Density of states near the Fermi level and maximum shift of a host atom: point defects in crystals that contain zinc

Each of the 9 point defects in crystals that contain zinc in this table has its density of states near the Fermi level and maximum shift of a host atom given, calculated with r2SCAN in VASP.

| crystal | crystal structure | defect | DOS within 0.4 eV of the Fermi level (states/eV per atom) | max. shift of a host atom (Å) |
|---|---|---|---|---|
| HfZn2 | cubic Laves | Zn vacancy, cell of 23 atoms | 0.90 | 0.065 |
| ZnPd6Pb | P4/mmm | Pd-on-Pb antisite, cell of 32 atoms | 0.85 | 0.056 |
| ScZn | CsCl type | Zn vacancy, cell of 31 atoms | 0.80 | 0.058 |
| ZrZn | CsCl type | O interstitial, cell of 33 atoms | 0.43 | 0.399 |
| Zn3Pd | P-6m2 | Zn vacancy (next to 12 Zn), cell of 35 atoms | 0.32 | 0.059 |
| Zn2Pt | antifluorite | B interstitial, cell of 25 atoms | 0.30 | 2.542 |
| MgZnAg6 | P4/mmm | Mg interstitial, cell of 33 atoms | 0.26 | 2.847 |
| Zn5Cd | P-6m2 | Cd vacancy, cell of 23 atoms | 0.26 | 0.138 |
| ZnAu | CsCl type | Zn vacancy, cell of 31 atoms | 0.24 | 0.044 |

Between the maximum shift of a host atom and the density of states near the Fermi level there is no clear pattern here. The density of states near the Fermi level ranges from 0.24 states/eV per atom for the Zn vacancy in ZnAu up to 0.90 states/eV per atom for the Zn vacancy in HfZn2. The maximum shift of a host atom of the Zn vacancy in ScZn is 0.058 Å, that of the Zn vacancy in Zn3Pd 0.059 Å, close to each other. Yet the density of states near the Fermi level is 0.80 states/eV per atom for the Zn vacancy in ScZn and 0.32 states/eV per atom for the Zn vacancy in Zn3Pd.